We calculated the formation energy, mean nearest-neighbour distance and density of 8 crystals that contain vanadium with LDA, using the unnamed code, and the results are listed below.

| crystal | formation energy (eV/atom) | mean nearest-neighbour distance (Å) | density (g/cm³) |
|---|---|---|---|
| TiTa2VO8 (Cm) | -3.02 | 1.8824 | 6.61 |
| TaVO4 (Cmmm) | -2.88 | 1.9621 | 7.75 |
| V3MoO8 (Cm) | -2.56 | 1.7974 | 4.75 |
| TiV2RuO8 (Imm2) | -2.55 | 1.8370 | 5.39 |
| RbVFeO6 (Imma) | -1.83 | 1.9219 | 4.34 |
| ZrTi2VSi4 (Pmmm) | -0.53 | 2.5502 | 5.10 |
| VNi4Mo (Pmmn) | -0.21 | 2.4737 | 9.50 |
| Ti2VCu3 (P3m1) | 0.12 | 2.5531 | 7.35 |

Among these crystals, Ti2VCu3 has the highest formation energy (0.12 eV/atom) and TiTa2VO8 the lowest (-3.02 eV/atom). If you compare pairs of crystals, the one with the larger mean nearest-neighbour distance mostly also has the higher formation energy. Compare TiTa2VO8 with V3MoO8: TiTa2VO8 has a larger mean nearest-neighbour distance (1.8824 Å versus 1.7974 Å), and still its formation energy of -3.02 eV/atom is lower than the -2.56 eV/atom of V3MoO8. The mean formation energy is -2.57 eV/atom for the 5 crystals that contain oxygen and -0.21 eV/atom for all others.

Calculations of this kind do not tell us whether all of these crystals can actually be made. Some of them exist only on paper.